### Crystals of space group P-1: maximum zone-centre phonon frequency without LO shift, minimum optical phonon frequency and mean nearest-neighbour distance

I calculated the maximum zone-centre phonon frequency without LO shift, minimum optical phonon frequency and mean nearest-neighbour distance for 11 crystals of space group P-1 with r2SCAN+D3(BJ), using the unnamed code, and list the results below.

| crystal | max. phonon at Γ, no LO shift (cm⁻¹) | min. optical phonon at Γ (cm⁻¹) | mean nearest-neighbour distance (Å) |
|---|---|---|---|
| H5C5N3O | 3589.02 | 54.4 | 1.1449 |
| H4C8N | 3207.10 | 52.5 | 1.1695 |
| H6C14SN2OF2 | 3208.89 | 48.5 | 1.2373 |
| H2C7S6 | 3177.37 | 47.4 | 1.4372 |
| H8C13 | 3188.25 | 41.2 | 1.1574 |
| C4S3Cl4 | 1423.81 | 40.4 | 1.6564 |
| C4S3F4 | 1531.21 | 36.5 | 1.4864 |
| H3C4N | 3301.98 | 35.8 | 1.1545 |
| C8NCl4 | 2268.74 | 32.0 | 1.4552 |
| H5C9Cl | 3207.21 | 25.1 | 1.2086 |
| C4S3Br4 | 1409.51 | 21.9 | 1.7175 |

- As a rule, a higher maximum zone-centre phonon frequency without LO shift goes with a smaller mean nearest-neighbour distance here, with some exceptions.
- The tendency does not hold for H6C14SN2OF2 and H8C13. Although H6C14SN2OF2 has the higher maximum zone-centre phonon frequency without LO shift, 3208.89 cm⁻¹ compared with 3188.25 cm⁻¹, its mean nearest-neighbour distance of 1.2373 Å is larger than the 1.1574 Å of H8C13.
- Although the maximum zone-centre phonon frequency without LO shift of H4C8N (3207.10 cm⁻¹) is close to that of H2C7S6 (3177.37 cm⁻¹), their values of mean nearest-neighbour distance, 1.1695 Å and 1.4372 Å, are well separated.
- I find a steady increase in mean nearest-neighbour distance as one element moves down its group: C4S3F4 1.4864 Å, C4S3Cl4 1.6564 Å, C4S3Br4 1.7175 Å.